# Crystals that contain silicon: computed effective electron mass, minimum direct gap and effective hole mass

We calculate the effective electron mass, minimum direct gap and effective hole mass of 6 crystals that contain silicon with rVV10, using VASP, and collect the results in the table below. The structures come from a prior relaxation with PBE. The mean atomic mass does not come from the calculations. It follows from the formula.

| crystal | structure | electron mass (mₑ) | mean atomic mass (u) | minimum direct gap (eV) | hole mass (mₑ) |
|---|---|---|---|---|---|
| HfSiC2 | P6_3mc | 0.34 | 57.65 | 1.12 | 0.43 |
| Sr2SiN2Cl2 | C2/m | 0.42 | 43.18 | 2.93 | 1.97 |
| SiPb2N2Cl2 | C2/m | 0.54 | 77.34 | 2.45 | 1.30 |
| Si7Ge3 | R3m | 0.28 | 41.45 | 0.80 | 0.15 |
| TiSiC2 | P-4m2 | 0.52 | 24.99 | 0.42 | 1.23 |
| ZrSiC2 | P6_3mc | 0.24 | 35.83 | 0.73 | 0.24 |

Sorting by effective hole mass, we find that the effective electron mass mostly rises along with it. A comparison of Sr2SiN2Cl2 and SiPb2N2Cl2 runs against this tendency. Sr2SiN2Cl2 has the larger effective hole mass of the two (1.97 mₑ against 1.30 mₑ), while its effective electron mass (0.42 mₑ) is smaller than that of SiPb2N2Cl2 (0.54 mₑ). The effective hole mass is largest for Sr2SiN2Cl2, at 1.97 mₑ, and smallest for Si7Ge3, at 0.15 mₑ.